**Calculated Fermi velocity, formation energy and density of states near the Fermi level of crystals that contain chlorine**

The table below lists the Fermi velocity, formation energy and density of states near the Fermi level of 8 crystals that contain chlorine, as calculated with PBEsol in VASP 6.6.1.

| crystal | mean Fermi velocity (×10⁵ m/s) | formation energy (eV/atom) | DOS within 0.2 eV of the Fermi level (states/eV per atom) |
|---|---|---|---|
| Au2BrCl (Amm2) | 3.65 | 0.0783 | 0.202 |
| Hg2AsCl (P3m1) | 6.78 | -0.0991 | 0.278 |
| AuBiAsCl (R3m) | 4.50 | -0.1126 | 0.640 |
| CdSnSbCl (Amm2) | 7.42 | -0.2547 | 0.299 |
| Ga2PCl (R-3m) | 6.76 | -0.3119 | 0.342 |
| In2PCl (R-3m) | 5.74 | -0.3178 | 0.382 |
| Al2PCl (R-3m) | 6.02 | -0.3264 | 0.429 |
| LiAuCl2 (Amm2) | 5.65 | -0.7772 | 0.162 |

The values for Fermi velocity and formation energy appear unrelated in this table. Averaged over the 3 crystals that contain gold, the Fermi velocity is 4.60 ×10⁵ m/s. For the rest of the table the mean is 6.54 ×10⁵ m/s.